### Table of minimum direct gap and formation energy for crystals that contain selenium

This table holds calculated minimum direct gap and formation energy for 8 crystals that contain selenium. The calculations used PBEsol and were run in Quantum ESPRESSO 7.5. Mean atomic masses are taken from the formulas and are not calculated results.

```
crystal      structure  minimum direct gap (eV)  formation energy (eV/atom)  mean atomic mass (u)
ZnPb3Se2S2        P3m1                    1.430                      -0.392                   114
MgCd7Se8          P3m1                    0.640                      -0.637                    90
Zn5SeS4          I-4m2                    1.816                      -0.787                    53
MgSnSeS            R3m                    0.570                      -0.851                    64
Al3GaSe6            Cm                    1.226                      -0.713                    62
Li4H4SeSO10         P1                    4.284                      -1.564                    15
GaTlSe2         I4/mcm                    0.256                      -0.533                   108
Cd2SeSO8          Amm2                    2.514                      -1.182                    39
```

Crystals with a larger minimum direct gap mostly have a lower mean atomic mass. ZnPb3Se2S2 does not follow this: its minimum direct gap is larger than that of MgSnSeS (1.430 eV against 0.570 eV), yet its mean atomic mass is higher (114 u against 64 u). I split the table into the 5 crystals that contain sulfur and the others. The mean minimum direct gap is 2.123 eV in the first group and 0.707 eV in the second.